# Crystals of space group P4/mmm that contain oxygen: minimum direct gaps

For 13 crystals of space group P4/mmm that contain oxygen, the minimum direct gaps listed here come from calculations with r2SCAN, carried out in Quantum ESPRESSO. The crystal structures used here had previously been brought to equilibrium with PBE. The mean atomic mass does not come from the calculations at all but simply from the composition in the formula.

```
crystal     minimum direct gap (eV)  mean atomic mass (u)
Li5CuSO2                        2.7                  18.0
Mg3ZnO4                         4.0                  25.3
Ca2ZrTiO6                       2.5                  31.5
KYTi2O6                         2.6                  32.0
Y2ScAlO6                        3.0                  34.6
Sr2ZrTiO6                       2.6                  41.0
Na2TaNbO6                       2.3                  41.6
La2ScAlO6                       3.3                  44.6
WMoO6                           0.4                  47.0
TaO2F                           2.6                  58.0
Ba3Zr2HfO9                      3.9                  61.1
BaSrHf2O6                       4.1                  67.8
TaBrO2                          2.1                  73.2
```

The largest minimum direct gap in the table belongs to BaSrHf2O6, at 4.1 eV, while WMoO6 sits at the other end with 0.4 eV. Knowing the minimum direct gap of a crystal here says little about its mean atomic mass, as the two do not follow each other in any clear way.